## Crystals that contain tin: density of states near the Fermi level, formation energy and mean nearest-neighbour distance

The table lists the density of states near the Fermi level, formation energy and mean nearest-neighbour distance of 7 crystals that contain tin. The values were calculated with PBEsol in VASP 6.6.1. The mean atomic mass comes from the formula alone, not from the calculations.

| crystal | mean atomic mass (u) | DOS within 0.2 eV of the Fermi level (states/eV per atom) | formation energy (eV/atom) | mean nearest-neighbour distance (Å) |
|---|---|---|---|---|
| TaSnPb2O6 (P4/mmm) | 81.0 | 0.292 | -1.801 | 2.18 |
| GeSn6C (Pm) | 99.6 | 0.249 | 0.392 | 2.43 |
| CdSnAs2 (R3m) | 95.2 | 0.186 | -0.031 | 2.60 |
| Ti3Sn (Fm-3m) | 65.6 | 1.021 | -0.245 | 2.82 |
| Ag3PdSn4 (P2/m) | 113.1 | 0.353 | -0.146 | 2.75 |
| Hf2SiSn (P2_1/m) | 125.9 | 0.386 | -0.595 | 2.67 |
| CuPtSn2 (P-3m1) | 124.0 | 0.364 | -0.354 | 2.66 |

The density of states near the Fermi level of Ti3Sn is 1.021 states/eV per atom. This is the highest value in the table. The density of states near the Fermi level of CdSnAs2 is the lowest, at 0.186 states/eV per atom. The table shows a tendency. The larger the mean nearest-neighbour distance, the higher the density of states near the Fermi level, in most cases. CdSnAs2 and TaSnPb2O6 are an exception. CdSnAs2 has the larger mean nearest-neighbour distance (2.60 Å against 2.18 Å). Yet its density of states near the Fermi level is lower, at 0.186 states/eV per atom against 0.292 states/eV per atom.